**Volume per atom and maximum atomic spin moment of crystals of space group Cmcm that contain oxygen**

This table gives volume per atom and maximum atomic spin moment for 14 crystals of space group Cmcm that contain oxygen. The values are not measured. They were calculated with PBE+U, using VASP 6.6.1.

| crystal | volume per atom (Å³) | max. spin moment of an atom (μB) |
|---|---|---|
| MnGa4O7 | 13.27 | 4.6 |
| VMnTc2O8 | 10.93 | 4.4 |
| NbFeO3F2 | 13.61 | 4.4 |
| Cd2FeRuO6 | 17.59 | 4.2 |
| Mg2CrAsO6 | 13.55 | 2.9 |
| VCoHgO4 | 13.02 | 2.7 |
| CsNaCrO3 | 16.01 | 2.1 |
| RbNaCrO3 | 15.10 | 2.1 |
| Cs2CrOF4 | 21.70 | 2.1 |
| BaNi2B2O7 | 12.56 | 2.1 |
| LiNiGeO4 | 10.48 | 1.7 |
| La3Ni2O7 | 12.95 | 1.6 |
| KCaVO4 | 15.80 | 0.0 |
| Sr2TaVO7 | 13.38 | 0.0 |

The largest volume per atom in the table belongs to Cs2CrOF4 (21.70 Å³), and the smallest to LiNiGeO4 (10.48 Å³). The volume per atom does not follow the maximum atomic spin moment in any clear way for these crystals. For the 4 crystals that contain chromium, the mean volume per atom is 16.59 Å³, compared with 13.36 Å³ for the others.